All values in this table were calculated with rev-vdW-DF2, using CP2K. It covers the distance to the site's neighbours and change in volume per atom of 10 point defects in crystals that contain selenium.

| crystal | crystal structure | defect | mean distance to neighbours (Å) | change in volume (%) |
|---|---|---|---|---|
| ZrSnSe3S | P3m1 | As-doped, −1% biaxial strain in the (0001) plane, cell of 24 atoms | 2.73 | −1.60 |
| TaWSeS3 | P3m1 | Sb-doped, cell of 24 atoms | 2.81 | 2.58 |
| ReMoSeS3 | Pm | 16.7% Cl | 2.75 | 1.83 |
| Cu3AsSe4 | I-42m | Mo-doped, cell of 32 atoms | 2.40 | −0.41 |
| ZrSnSe4 | P-3m1 | 11.1% In | 2.81 | 0.00 |
| ZrHfSe4 | P-3m1 | 4.17% Sb | 2.89 | −0.07 |
| Se | P3_121 | Bi-doped, cell of 27 atoms | 2.79 | 1.40 |
| Ge3SnTe3Se | Pm | Ag-doped, cell of 32 atoms | 3.07 | −2.31 |
| SiSe2 | Ibam | 6.25% Sn | 2.57 | 1.20 |
| W2Se3S | P3m1 | 25% Bi | 3.03 | 6.87 |

The distance to the site's neighbours and the change in volume per atom appeared unrelated for this set. The 3 crystals that contain tin had a mean change in volume per atom of −1.30 %, the others one of 1.91 %.